This table holds calculated values, not measured ones: the distance to the site's neighbours and change in volume per atom of 10 point defects in crystals that contain nickel, obtained with PET-OMat-S in UPET.

```
crystal     crystal structure                      defect  mean distance to neighbours (Å)  change in volume (%)
Ti6Ni16Ge7              Fm-3m  Mn-doped, cell of 29 atoms                             2.94                  -0.3
TiNiSi           half-Heusler                    12.5% Co                             2.39                   0.0
Zr3Ni3Sb4               I-43d                    6.25% Sn                             2.58                   0.0
Al2NiCu                P4/mmm                    6.25% Ga                             2.72                   0.2
KNiF3        cubic perovskite                     4.17% O                             1.96                   0.3
Al4NiCu                  P3m1  Ge-doped, cell of 24 atoms                             2.45                   0.6
Co2NiSi6                P-3m1                      25% Mn                             2.37                   1.4
Co2NiRh                  Pmm2                    12.5% Ru                             2.58                   1.8
CoNiCu2                    Cm                    16.7% Pt                             2.57                   2.1
FeCoNiPd                 Pmmm                      25% Au                             2.69                   4.0
```

In this table I see no clear relation between the change in volume per atom and the distance to the site's neighbours. I find the largest distance to the site's neighbours for Mn-doped Ti6Ni16Ge7, 2.94 Å, and the smallest for KNiF3 with 4.17% O, 1.96 Å.